**Static permittivity, density and maximum zone-centre phonon frequency without LO shift across crystals of space group P4/mmm**

Below you'll find 14 crystals of space group P4/mmm with their static permittivity, density and maximum zone-centre phonon frequency without LO shift. These are calculated values. The method was PBE, run in VASP.

```
crystal,static relative permittivity,density (g/cm³),"max. phonon at Γ, no LO shift (cm⁻¹)"
GaAlN2,35,5.680,625.54
Ba3ZrSn2O9,32,6.630,682.66
LuBi2ClO4,27,8.459,535.07
InHF2,24,3.782,1742.22
CaZnF4,18,4.042,415.15
Mg3ZnO4,14,4.308,591.11
Rb2IBr,10,3.816,87.13
CsRbCl2,10,3.471,142.80
RbKH2,10,2.061,622.53
Cs2IBr,10,4.210,73.11
Li5CuSO2,10,2.363,651.38
Rb2BrCl,9,3.448,120.90
YHF2,7,2.612,1327.59
K2PtCl4,6,3.192,317.11
```

Crystals with a higher density mostly have a higher static permittivity as well. It is a tendency, not a strict rule. Cs2IBr and InHF2 go against this. Cs2IBr has the higher density, 4.210 g/cm³ against 3.782 g/cm³. Yet its static permittivity is lower, 10 against 24. Likewise, Rb2BrCl and RbKH2 do not follow it. For density, Rb2BrCl comes out at 3.448 g/cm³ and RbKH2 at 2.061 g/cm³, so Rb2BrCl has the higher density. For static permittivity, Rb2BrCl gives 9 and RbKH2 gives 10, so the static permittivity of Rb2BrCl is lower. InHF2 and Rb2IBr have nearly the same density, 3.782 g/cm³ and 3.816 g/cm³. Their static permittivity differs clearly, 24 against 10.